## Crystals of two elements: minimum optical phonon frequency and basal-plane phonon-limited resistivity at 300 K

PBEsol calculations in the unnamed plane-wave code gave the minimum optical phonon frequency and basal-plane phonon-limited resistivity at 300 K listed here for 14 crystals of two elements.

```
crystal            min. optical phonon at Γ (cm⁻¹)  basal-plane phonon-limited resistivity at 300 K (μΩ cm)
Ta2Mo3 (I4/mmm)                              92.74                                                     4.84
TaSi2 (I4/mmm)                              269.64                                                     8.99
Hf2Au (I4/mmm)                               84.59                                                    27.29
InPd5 (R32)                                  81.70                                                     6.70
PtRh (P-3m1)                                 44.68                                                    12.79
Ta2Nb (CdI2 type)                            96.37                                                    19.38
NaAu2 (P6/mmm)                               23.01                                                     5.22
HfP (P6_3/mmc)                               84.90                                                    20.61
TaMo2 (I4/mmm)                              167.89                                                     3.69
CoSn2 (I4/mcm)                              104.17                                                    11.03
NbP (WC type)                               342.79                                                    32.79
NbAl5 (R-3c)                                136.13                                                    15.67
TaNb7 (I4/mmm)                              100.12                                                    18.73
CuRh (P-3m1)                                 82.48                                                    10.04
```

The minimum optical phonon frequency ranges from 23.01 cm⁻¹ for NaAu2 to 342.79 cm⁻¹ for NbP. Here basal-plane phonon-limited resistivity at 300 K and minimum optical phonon frequency vary without a clear connection.